# Films that contain cobalt: net spin moment per atom and work function

Listed below are 7 films that contain cobalt with their net spin moment per atom and work function, as calculated with PW91 in GPAW 26.7.0. The crystal structures had been relaxed beforehand with PBEsol.

| crystal | crystal structure | film | net moment per atom (μB) | work function (eV) |
|---|---|---|---|---|
| CoIrRu(0001) | – | 13 Å, Co at the surface | 0.6 | 4.857 |
| Al2CoCu(110) | P4/mmm | 8.0 Å | 0.1 | 4.661 |
| FeCoB2(010) | Pmc2_1 | 3.9 Å | 0.8 | 4.540 |
| FeCoB(110) | Fmmm | 7.1 Å | 1.0 | 4.506 |
| CoCu(11-20) | WC type | 7.4 Å | 0.8 | 4.464 |
| Co2CuAg(010) | Cm | 7.7 Å | 0.8 | 4.285 |
| FeCo(010) | Cmmm | 6.0 Å | 2.2 | 3.948 |

The largest net spin moment per atom was calculated for FeCo(010), at 2.2 μB, and the smallest net spin moment per atom for Al2CoCu(110), at 0.1 μB. A larger net spin moment per atom mostly went together with a smaller work function. The tendency did not hold for FeCoB(110) and Co2CuAg(010). With a larger net spin moment per atom (1.0 μB against 0.8 μB), FeCoB(110) nevertheless had the larger work function of the two (4.506 eV against 4.285 eV). Taken separately, the 3 crystals that contain iron averaged 1.3 μB in net spin moment per atom, while the others averaged 0.6 μB.